# Crystals of space group P-6m2: volume per atom, degree of spin polarisation near the Fermi level and lattice parameter c

The table lists the volume per atom, degree of spin polarisation near the Fermi level and lattice parameter c of 10 crystals of space group P-6m2, all calculated with PBE+D3(BJ) in VASP 6.6.1.

| crystal | volume per atom (Å³) | degree of spin polarisation (%) | c (Å) |
|---|---|---|---|
| TiIn2Bi2As | 32.9 | 81 | 11.06 |
| VInSe2S2 | 20.0 | 37 | 12.31 |
| NbReS4 | 17.8 | 10 | 11.59 |
| VSbAs2Br2 | 24.4 | 25 | 12.66 |
| VMoSe4 | 19.5 | 31 | 12.51 |
| VSbTe4 | 26.7 | 27 | 14.12 |
| RuWO4 | 11.6 | 27 | 9.87 |
| MoSbF | 18.2 | 47 | 12.98 |
| VInTe4 | 26.9 | 11 | 12.74 |
| MoPF | 14.6 | 38 | 12.68 |

Sorting by degree of spin polarisation near the Fermi level does not put the volume per atom in any recognisable order. The degree of spin polarisation near the Fermi level spans from NbReS4, at 10 %, to TiIn2Bi2As, at 81 %.